**Calculated volume per atom and band gap of crystals of space group P-3m1 that contain magnesium**

Unnamed-code calculations with PBEsol gave the volume per atom and band gap of the 7 crystals of space group P-3m1 that contain magnesium in the table. The mean atomic mass is not a calculated result but follows from the formula.

| crystal | mean atomic mass (u) | volume per atom (Å³) | band gap (eV) |
|---|---|---|---|
| CaMg2Bi2 | 101.3 | 29.5 | 0.5 |
| Mg | 24.3 | 23.2 | 0.0 |
| MgAl2H8 | 7.8 | 12.2 | 4.2 |
| MgO | 20.2 | 9.5 | 3.7 |
| Mg2ZnO3 | 27.0 | 9.5 | 3.1 |
| Lu2MgH6 | 42.3 | 9.3 | 0.0 |
| Mg2H2O3 | 14.1 | 8.5 | 3.9 |

Sorting by band gap roughly reverses the order by mean atomic mass, with lower mean atomic masses mostly among crystals of larger band gap. The tendency fails for CaMg2Bi2 compared with Mg. Its band gap is larger (0.5 eV against 0.0 eV), but its mean atomic mass is higher (101.3 u against 24.3 u).